For 6 crystals of three elements, mean nearest-neighbour distance, density of states near the Fermi level, formation energy and Fermi velocity were calculated with PBE in GPAW. The table sums up what came out.

```
crystal            mean nearest-neighbour distance (Å)  DOS within 0.2 eV of the Fermi level (states/eV per atom)  formation energy (eV/atom)  mean Fermi velocity (×10⁵ m/s)
HfRu2W (Pmmm)                                    2.744                                                      1.052                     -0.1599                           3.625
TaRe2Mo (P2/m)                                   2.717                                                      0.793                     -0.0503                           5.302
VWSb2 (P-6m2)                                    2.715                                                      0.756                      0.3465                           2.690
CuAuGe2 (P-3m1)                                  2.581                                                      0.352                      0.0301                           9.954
Li2AlIn (Heusler)                                2.834                                                      0.303                     -0.1840                          11.377
LiTlPd2 (I4/mmm)                                 2.822                                                      0.256                     -0.3970                           9.620
```

In most cases a larger mean nearest-neighbour distance goes along with a lower formation energy. VWSb2 goes against this: its mean nearest-neighbour distance is larger than that of CuAuGe2 (2.715 Å against 2.581 Å), yet its formation energy is higher (0.3465 eV/atom against 0.0301 eV/atom).

The formation energy is highest for VWSb2, at 0.3465 eV/atom, and lowest for LiTlPd2, at -0.3970 eV/atom. Close mean nearest-neighbour distance values do not guarantee close formation energy values. TaRe2Mo and VWSb2 sit at 2.717 Å and 2.715 Å for mean nearest-neighbour distance, but at -0.0503 eV/atom and 0.3465 eV/atom for formation energy.